**Point defects in crystals that contain tantalum: density of states near the Fermi level and defect formation energy**

This table lists 14 point defects in crystals that contain tantalum. For each one it gives the density of states near the Fermi level and defect formation energy. All values were calculated with PBE in VASP.

```
crystal    crystal structure                                                                defect  DOS within 0.4 eV of the Fermi level (states/eV per atom)  defect formation energy (eV)
Ba2TiTaO6             P4/mmm                   O vacancy (next to 1 Ta and 1 Ti), cell of 29 atoms                                                        0.3                          6.27
TaW2                    Fmmm  W vacancy, −1.2% biaxial strain in the (001) plane, cell of 35 atoms                                                        0.6                          3.99
Ta3NbC4               P4/mmm                                          Nb vacancy, cell of 31 atoms                                                        0.3                          4.17
TaNb2VC3                 R3m                                          Ta vacancy, cell of 27 atoms                                                        0.5                          5.11
TaVO4                   Cmmm                                    V-on-Ta antisite, cell of 24 atoms                                                        0.5                          0.86
TaNbGa6                 C2/m            Ga vacancy (next to 8 Ga, 1 Nb and 3 Ta), cell of 23 atoms                                                        0.3                          1.04
Ta3Mn3Sb2               Pmm2                     Ta-on-Sb antisite (site 1 of 2), cell of 32 atoms                                                        0.8                          0.11
Ta4Co2N                Fd-3m                                   Ta-on-Co antisite, cell of 28 atoms                                                        0.9                          1.11
Ta2NbN3                  P-6                                   Ta-on-Nb antisite, cell of 36 atoms                                                        0.1                          0.02
Ta7Nb                  Im-3m                                          Nb vacancy, cell of 31 atoms                                                        1.2                          2.99
TaW2MoN4                P3m1                      Mo-on-W antisite (site 1 of 2), cell of 32 atoms                                                        0.4                         -0.30
ZrTa2C3                 Pmmm                                      C interstitial, cell of 25 atoms                                                        0.3                          4.53
ZrTaB2                  R-3m                                   Zr-on-Ta antisite, cell of 28 atoms                                                        0.4                          0.71
TaC                   P6_3mc                             C vacancy (site 3 of 3), cell of 35 atoms                                                        0.4                          1.30
```

The defect formation energy doesn't tell you much about the density of states near the Fermi level here. They aren't related in any clear way. Which crystal has the highest defect formation energy? That's the O vacancy in Ba2TiTaO6, at 6.27 eV. The lowest belongs to the Mo-on-W antisite in TaW2MoN4, at -0.30 eV. Split the table. The 3 crystals that contain nitrogen have a mean defect formation energy of 0.28 eV. The others have 2.83 eV.

All defects here carry no charge. The energies assume atoms are exchanged with the pure elements.